Maximum atomic spin moment and maximum gap near the Fermi level of point defects in crystals that contain manganese

The values in the following table are maximum atomic spin moment and maximum gap near the Fermi level for 8 point defects in crystals that contain manganese, all computed with LAK in VASP. Before these calculations, all structures were relaxed with PBEsol.

```
crystal,crystal structure,defect,max. spin moment of an atom (μB),max. gap near the Fermi level (eV)
MnSe,NiAs type,"O interstitial, cell of 37 atoms",4.276,0.354
Li2MnO2,P-3m1,25% N,4.494,0.456
TiMnO3,R3c,"Mn vacancy, cell of 39 atoms",4.401,0.610
MnWO4,P2/c,"Nb-doped, cell of 24 atoms",4.305,1.014
MnO,R-3m,"O vacancy, cell of 27 atoms",4.455,1.521
Mn2SeS,R-3m,"Se vacancy, cell of 27 atoms",4.279,1.568
MnS,R-3m,"Se-doped, cell of 28 atoms",4.313,1.722
MnCr2O4,spinel,"Bi-doped, cell of 28 atoms",4.373,1.740
```

The maximum gap near the Fermi level is largest for Bi-doped MnCr2O4, with 1.740 eV, and smallest for the O interstitial in MnSe, with 0.354 eV. There is no clear link between maximum atomic spin moment and maximum gap near the Fermi level in this set. A pair close in maximum atomic spin moment but not in maximum gap near the Fermi level is the O interstitial in MnSe and the Se vacancy in Mn2SeS: maximum atomic spin moment 4.276 μB and 4.279 μB, maximum gap near the Fermi level 0.354 eV and 1.568 eV.